Listed below are the bulk modulus, elastic constant C33 and transverse speed of sound of 12 crystals of two elements, as calculated with MACE-MPA-0+D3(BJ) using MACE.

```
crystal  structure  bulk modulus (GPa)  C33 (GPa)  transverse speed of sound (km/s)
GeO2        rutile                 215     478.63                              4.71
SnO2        rutile                 183     365.34                              3.56
NbAs        I4_1md                 237     281.31                              3.61
ZnO       wurtzite                 141     210.33                              2.65
InN       wurtzite                 120     191.94                              2.75
ZnSe      wurtzite                  67     128.33                              2.24
GeO2        P3_121                  47     119.33                              2.58
NaN3          R-3m                  34     117.35                              2.98
CdO       wurtzite                  96      96.36                              1.56
CdTe        P3_221                  48      89.81                              1.65
B2S3        P3_121                  30      47.20                              2.98
TiO2        P3_121                  14      32.95                              2.18
```

The transverse speeds of sound and elastic constants C33 in the table are broadly correlated: crystals with a higher transverse speed of sound mostly show a higher elastic constant C33. Counter to this tendency, the elastic constant C33 of B2S3 (47.20 GPa) is lower than that of ZnSe (128.33 GPa), even though the transverse speed of sound of B2S3 is higher (2.98 km/s vs 2.24 km/s). An additional case in which the trend is not obeyed is given by NaN3 and ZnO. Of the two, the higher transverse speed of sound is found for NaN3, at 2.98 km/s versus 2.65 km/s, while the elastic constant C33 of NaN3 is lower, at 117.35 GPa versus 210.33 GPa. With 4.71 km/s, GeO2 (rutile) has the highest transverse speed of sound of all crystals in the table, whereas the transverse speed of sound of CdO is lowest, at 1.56 km/s.